# Crystals that contain vanadium: density of states near the Fermi level and formation energy

The table lists the density of states near the Fermi level and formation energy of 13 crystals that contain vanadium, calculated with PBE in SIESTA 5.4.2. The column of mean atomic mass is derived from the formula alone and involves no calculation.

| crystal | structure | DOS within 0.2 eV of the Fermi level (states/eV per atom) | mean atomic mass (u) | formation energy (eV/atom) |
|---|---|---|---|---|
| TiVSi2 | Pmm2 | 0.60 | 39 | -0.4207 |
| ZrHfVO6 | P3m1 | 0.33 | 46 | -2.9575 |
| VW4 | Fmmm | 0.46 | 157 | -0.0464 |
| V2W | cubic Laves | 0.54 | 95 | -0.0469 |
| VNiSiGe | Pm | 0.49 | 53 | -0.1790 |
| Ca2VFeO6 | P4/mmm | 0.26 | 28 | -2.5639 |
| TaV | P-3m1 | 1.73 | 116 | 0.3542 |
| VNi4Mo | C2/m | 0.77 | 64 | -0.1713 |
| Ta2V3CN4 | P3m1 | 0.35 | 58 | -1.0973 |
| Zr2VRu3Si3 | Amm2 | 0.63 | 69 | -0.7908 |
| YVCoAu | Amm2 | 0.70 | 99 | -0.0078 |
| VInO3 | R32 | 0.48 | 43 | -1.8782 |
| VWN2 | P-6m2 | 0.50 | 66 | -0.9358 |

Crystals with a higher formation energy mostly have a higher density of states near the Fermi level as well. VW4 departs from this pattern relative to Zr2VRu3Si3. Its formation energy is higher, -0.0464 eV/atom against -0.7908 eV/atom, while its density of states near the Fermi level is lower, 0.46 states/eV per atom against 0.63 states/eV per atom. Of the crystals, 3 contain oxygen. Their mean density of states near the Fermi level is 0.36 states/eV per atom, compared with 0.68 states/eV per atom for the remainder.